All values below come from PET-OMAD-S calculations in UPET and give the transverse speed of sound and Young's modulus of 14 crystals that contain tin.

```
crystal	transverse speed of sound (km/s)	Young's modulus (GPa)
K4AlAgSn2 (C2/m)	1.6	21.06
Zn3SnTe4 (P4/mmm)	1.7	53.88
GeSn3 (P2/m)	1.8	49.79
LuZnSn (half-Heusler)	1.3	43.20
ZrSnS4 (Imma)	2.6	66.37
GeSnTeSe (R3m)	2.0	60.06
Sn3PbSe4 (Pm-3m)	1.8	56.97
Na2AgSn (F-43m)	1.7	41.83
Ge9Sn (R3m)	2.5	85.10
CuAu3Sn2Sb2 (P2/m)	1.5	63.59
Sn3N4 (P6_3)	2.4	95.71
NaSnAs (P6_3mc)	1.9	40.15
Si10GeSn (Cm)	3.8	111.80
Mg6SiGeSn (Imm2)	3.3	77.86
```

Across the table, transverse speeds of sound and Young's moduli mostly rise together. Compare NaSnAs with CuAu3Sn2Sb2: the transverse speed of sound of NaSnAs is higher at 1.9 km/s (against 1.5 km/s), but its Young's modulus of 40.15 GPa is lower than the 63.59 GPa of CuAu3Sn2Sb2. Of all entries, Si10GeSn has the highest transverse speed of sound, 3.8 km/s, and LuZnSn the lowest, 1.3 km/s.